Here we compare 13 point defects in crystals that contain selenium in terms of their distance to the site's neighbours and change in volume per atom. The values were computed with PBE+D3(BJ), using VASP.

```
crystal      crystal structure                                                              defect  mean distance to neighbours (Å)  change in volume (%)
HfSnSe3S                  P3m1                                           N-doped, cell of 24 atoms                            2.184                -3.267
BiSbTe2Se                  R3m                                                              25% As                            2.978                -1.746
ZrHfSe4                 P2_1/m                                                             4.17% P                            2.532                -1.382
TaVSe4                   P-6m2                  6.25% Sb, −0.8% biaxial strain in the (0001) plane                            2.706                -0.578
Sn2TeSeS2                 P3m1  Br-doped, −2% biaxial strain in the (0001) plane, cell of 24 atoms                            2.928                -0.087
ZrHfTeSeS2                  Pm                                          Cl-doped, cell of 24 atoms                            2.677                -0.017
WMo3Se2S6                 P3m1                                          Sb-doped, cell of 36 atoms                            2.808                 0.528
WMoTe2Se2                P-6m2                  12.5% Bi, +1.2% biaxial strain in the (0001) plane                            2.873                 0.790
BiSb3Te4Se2                R3m                                           I-doped, cell of 30 atoms                            3.194                 0.926
NbInTe2Se2                P2/m                                          Cl-doped, cell of 24 atoms                            2.785                 0.961
MoSeS                     P3m1                                          Bi-doped, cell of 36 atoms                            2.897                 1.139
TaNbTe2Se2               P-6m2                                          As-doped, cell of 24 atoms                            2.577                 1.384
Pt3Se5S                   P3m1                                          Sb-doped, cell of 36 atoms                            2.650                 1.879
```

Knowing the change in volume per atom of a crystal here tells us little about its distance to the site's neighbours, since the two do not appear to be related in any clear way. In this set, no crystal exceeds Sb-doped Pt3Se5S in change in volume per atom (1.879 %), and none falls below N-doped HfSnSe3S (-3.267 %). If we separate out the 3 crystals that contain hafnium, their mean change in volume per atom comes to -1.555 %, while the rest average 0.520 %.